## The volumes per atom of crystals that contain selenium from calculation

For 13 crystals that contain selenium, the table gives the volumes per atom as calculated with PBE+D3(BJ) in VASP. Mean atomic masses are obtained from the formulas alone and are not results of the calculations.

| crystal | structure | mean atomic mass (u) | volume per atom (Å³) |
|---|---|---|---|
| VTeSe | P-3m1 | 86 | 21.663 |
| TiW3Te3Se5 | Pm | 115 | 21.582 |
| In3Sb3Te2SeS6 | Cm | 82 | 25.162 |
| Zr2TiSe2S4 | P-3m1 | 57 | 21.365 |
| SiSeS | Pbcm | 46 | 25.309 |
| W5Se4S6 | Cm | 95 | 18.382 |
| Ta3WSeS7 | P3m1 | 86 | 18.822 |
| AuSbSe2 | P4mm | 119 | 24.173 |
| Bi2Sb2TeSe2S3 | Pm | 104 | 26.717 |
| Nb2W2TeSe7 | P3m1 | 103 | 21.008 |
| HfSn3Se4S4 | Cm | 82 | 24.011 |
| ReMoTeSeS2 | Pm | 92 | 19.059 |
| AlAuSeS | P3m1 | 84 | 23.261 |

For these crystals, mean atomic mass and volume per atom are not clearly related. The volume per atom is largest for Bi2Sb2TeSe2S3 (26.717 Å³) and smallest for W5Se4S6 (18.382 Å³).